Table of density of states near the Fermi level, work function and maximum atomic spin moment for films that contain manganese

For this exercise we computed the density of states near the Fermi level, work function and maximum atomic spin moment of 6 films that contain manganese with vdW-DF2, using SIESTA 5.4.2, and collected the results in the following table. The structures entering these calculations come from an earlier relaxation with PBEsol.

| crystal | crystal structure | film | DOS within 0.2 eV of the Fermi level (states/eV per atom) | work function (eV) | max. spin moment of an atom (μB) |
|---|---|---|---|---|---|
| MnSb(10-10) | NiAs type | 6.9 Å | 0.596 | 4.75 | 3.48 |
| MnCo2Si(110) | Heusler | 7.9 Å | 0.670 | 4.68 | 3.52 |
| NbMnIr2(101) | – | 9 Å, Mn at the surface | 0.866 | 4.34 | 3.70 |
| MnNi(110) | CsCl type | 6.1 Å | 0.703 | 4.43 | 3.84 |
| Mn2CoPd(110) | P4/mmm | 6.2 Å | 0.867 | 4.50 | 3.88 |
| MnFe2NiPt2(110) | P4/mmm | 7.6 Å | 0.857 | 4.67 | 4.26 |

As a rule, though not without exceptions, the crystals whose maximum atomic spin moment is larger are also those whose density of states near the Fermi level is higher. Not every pair follows the trend. Compare MnNi(110) and NbMnIr2(101): the maximum atomic spin moment is 3.84 μB for MnNi(110) and 3.70 μB for NbMnIr2(101), while the density of states near the Fermi level is 0.703 states/eV per atom and 0.866 states/eV per atom, so here the density of states near the Fermi level is lower for the crystal whose maximum atomic spin moment is larger. The maximum atomic spin moment is largest for MnFe2NiPt2(110), at 4.26 μB, and smallest for MnSb(10-10), at 3.48 μB.